### Maximum zone-centre phonon frequency without LO shift, volume per atom and Fermi velocity for a set of crystals that contain copper

Calculations with HSE06 in the unnamed plane-wave code gave the maximum zone-centre phonon frequency without LO shift, volume per atom and Fermi velocity of 11 crystals that contain copper, which are listed in the table.

| crystal | structure | max. phonon at Γ, no LO shift (cm⁻¹) | volume per atom (Å³) | mean Fermi velocity (×10⁵ m/s) |
|---|---|---|---|---|
| HfCuN2 | P3m1 | 649.05 | 11.821 | 3.3 |
| TiCu | P4/nmm | 320.48 | 14.248 | 4.8 |
| TaAlCu2 | P4/mmm | 281.89 | 13.991 | 7.1 |
| NbAlCu2 | P4/mmm | 281.89 | 13.992 | 6.4 |
| TiCu3 | Fm-3m | 267.13 | 12.909 | 4.0 |
| CuRuMo2 | Cmmm | 248.50 | 13.920 | 6.1 |
| NiCuPdSn | Pmmm | 224.31 | 14.257 | 7.9 |
| InNiCuPd | Pmmm | 220.91 | 14.278 | 6.1 |
| BaNiCu2 | R3m | 216.60 | 21.066 | 6.4 |
| CoCuAgSn | Pmmm | 208.06 | 14.901 | 6.0 |
| InCuPd2 | I4/mmm | 195.67 | 15.379 | 12.4 |

- In most pairs of crystals, the one with the higher maximum zone-centre phonon frequency without LO shift had the smaller volume per atom.
- TiCu and TiCu3 did not fit this. The maximum zone-centre phonon frequency without LO shift of TiCu was higher (320.48 cm⁻¹ against 267.13 cm⁻¹), but its volume per atom, 14.248 Å³, was larger than the 12.909 Å³ of TiCu3.
- NbAlCu2 compared with CuRuMo2 is an exception too. Although the maximum zone-centre phonon frequency without LO shift of NbAlCu2 is higher (281.89 cm⁻¹ against 248.50 cm⁻¹), its volume per atom is larger: 13.992 Å³ against 13.920 Å³.
- InNiCuPd and BaNiCu2 showed that a similar maximum zone-centre phonon frequency without LO shift (220.91 cm⁻¹ against 216.60 cm⁻¹) need not mean a similar volume per atom: they had 14.278 Å³ and 21.066 Å³.
- Of all entries, BaNiCu2 had the largest volume per atom, at 21.066 Å³, and HfCuN2 the smallest, at 11.821 Å³.